**Exercise: outward shift of the neighbours, defect formation energy and maximum shift of a host atom for a set of point defects in crystals that contain iron**

We calculated the outward shift of the neighbours, defect formation energy and maximum shift of a host atom for 7 point defects in crystals that contain iron with PET-OMat-S in UPET. The results are given in the table.

```
crystal,crystal structure,defect,mean outward shift of neighbours (Å),defect formation energy (eV),max. shift of a host atom (Å)
Fe6PdPt,P4/mmm,"Pd-on-Fe antisite (site 2 of 2), cell of 32 atoms",0.028,-0.262,0.0
FeCo,P4/mmm,"Fe-on-Co antisite, −3.6% biaxial strain in the (001) plane, cell of 32 atoms",0.001,0.131,0.0
FeCoNi,I4mm,"Co-on-Fe antisite, cell of 27 atoms",-0.012,0.005,0.0
Fe2Ni,Immm,"Fe vacancy, cell of 26 atoms",-0.032,1.597,0.1
FeSbAs,Pmn2_1,"Fe vacancy, cell of 23 atoms",-0.033,1.415,0.1
NbFeSb,half-Heusler,"Fe vacancy, cell of 23 atoms",-0.049,2.407,0.1
FeCo3,P4/mmm,"Fe vacancy, cell of 31 atoms",-0.063,1.797,0.2
```

In this set, the outward shift of the neighbours ranged from −0.063 Å for the Fe vacancy in FeCo3 to 0.028 Å for the Pd-on-Fe antisite in Fe6PdPt. When the crystals were compared by outward shift of the neighbours and by maximum shift of a host atom, a larger outward shift of the neighbours was mostly matched by a smaller maximum shift of a host atom. All defects were taken as neutral. Their energies referred to atoms exchanged with the pure elements.